# Data set of crystals that contain silicon: band gaps

The table below gives band gaps for 10 crystals that contain silicon, calculated with PBEsol using FLEUR MaX-R8.1. The atomic positions and cell shapes were taken from a prior relaxation with HSE06. No calculation went into the mean atomic mass. It is derived from the formula of each crystal.

| crystal | structure | mean atomic mass (u) | band gap (eV) |
|---|---|---|---|
| SiO2 | I4_1/amd | 20.0 | 6.33 |
| SiO2 | P4_12_12 | 20.0 | 5.62 |
| ZnSiO3 | R-3 | 28.3 | 3.91 |
| ZrSiO4 | I4_1/amd | 30.6 | 4.66 |
| Ca3SiO | Pm-3m | 32.9 | 0.00 |
| SiGe2SnO8 | Immm | 35.0 | 2.19 |
| Cu4SiGeS6 | P1 | 45.6 | 0.61 |
| SiGe | zinc blende | 50.4 | 0.47 |
| La2CdSiO6 | R-3 | 51.4 | 3.71 |
| Nb2Co2SiGe | P-4m2 | 67.4 | 0.91 |

The band gap and the mean atomic mass mostly move in opposite directions: a larger band gap usually comes with a lower mean atomic mass. La2CdSiO6 and Ca3SiO are an example where the tendency fails: the band gap of La2CdSiO6 is larger (3.71 eV against 0.00 eV), and still its mean atomic mass, 51.4 u, is higher than the 32.9 u found for Ca3SiO. The mean band gap is 3.77 eV among the 7 crystals that contain oxygen and 0.66 eV among the others.